For 15 crystals of space group I4/mmm, we compute the formation energy and mean nearest-neighbour distance with MACE-MPA-0, using MACE, and collect the results in the table below.

```
crystal        formation energy (eV/atom)  mean nearest-neighbour distance (Å)
K2La2Si3O10                        -2.826                                1.959
Sr2TiO4                            -3.191                                2.130
Na2HgO2                            -1.181                                2.152
Ba2SrCaNb4O12                      -2.885                                2.208
Ca4ZnO5                            -2.732                                2.271
YPt2Si2                            -1.039                                2.551
Ce2BiO2                            -2.701                                2.576
Nb3Ni4                             -0.179                                2.595
NiRh2                               0.043                                2.608
ZrCo2Sn2                           -0.029                                2.609
LaNi2Sn2                           -0.521                                2.721
PrPd2Sb2                           -0.797                                2.824
Al3Au                              -0.097                                2.853
Sr5Se4O                            -2.116                                2.881
Sn4PbS5                            -0.429                                2.890
```

NiRh2 has the highest formation energy in the table (0.043 eV/atom), and Sr2TiO4 has the lowest formation energy (-3.191 eV/atom). Crystals with a larger mean nearest-neighbour distance tend to have a higher formation energy as well. The trend breaks for Sr5Se4O and Nb3Ni4. Although the mean nearest-neighbour distance of Sr5Se4O is larger (2.881 Å, compared with 2.595 Å for Nb3Ni4), the formation energy of Sr5Se4O is lower (-2.116 eV/atom, compared with -0.179 eV/atom). The same happens with Sn4PbS5 and NiRh2. Sn4PbS5 has the larger mean nearest-neighbour distance, at 2.890 Å compared with 2.608 Å for NiRh2, but its formation energy is lower, at -0.429 eV/atom against 0.043 eV/atom. The mean nearest-neighbour distance is almost the same for Ce2BiO2 (2.576 Å) and ZrCo2Sn2 (2.609 Å). Their formation energies, -2.701 eV/atom and -0.029 eV/atom, are clearly different. The mean formation energy is -2.519 eV/atom for the 7 crystals that contain oxygen, compared with -0.381 eV/atom for the rest of the table.